Calculations with PET-OMAD-S, run in UPET 0.3.1, supplied the Young's modulus, transverse speed of sound and density of the 12 crystals of space group P4/mmm collected in the table below.

```
crystal     Young's modulus (GPa)  transverse speed of sound (km/s)  density (g/cm³)
GaPt6Bi                     124.1                             1.537           18.834
InAg6Au                      95.4                             1.741           11.581
Hf2SiC                      212.7                             2.775           10.666
TaNbP2                      153.0                             2.524            8.797
TiAlMo2                     162.8                             2.914            7.230
Sc2CuRu                     134.0                             2.794            6.551
ZrTiN2                      366.7                             4.724            6.512
SbSe3                        63.4                             1.918            6.341
NaSc2AgTe4                   65.8                             2.066            5.924
CaLa                         16.8                             1.248            3.953
CsRbI2                       11.5                             1.083            3.744
CsKBr2                       16.2                             1.383            3.299
```

Broadly speaking, a higher transverse speed of sound goes hand in hand with a higher Young's modulus in this table. Not every crystal follows suit. Although SbSe3 exceeds GaPt6Bi in transverse speed of sound, with 1.918 km/s against 1.537 km/s, its Young's modulus of 63.4 GPa is lower than that of GaPt6Bi, which is 124.1 GPa. The highest transverse speed of sound in the table belongs to ZrTiN2, at 4.724 km/s, while CsRbI2 sits at the other end with 1.083 km/s.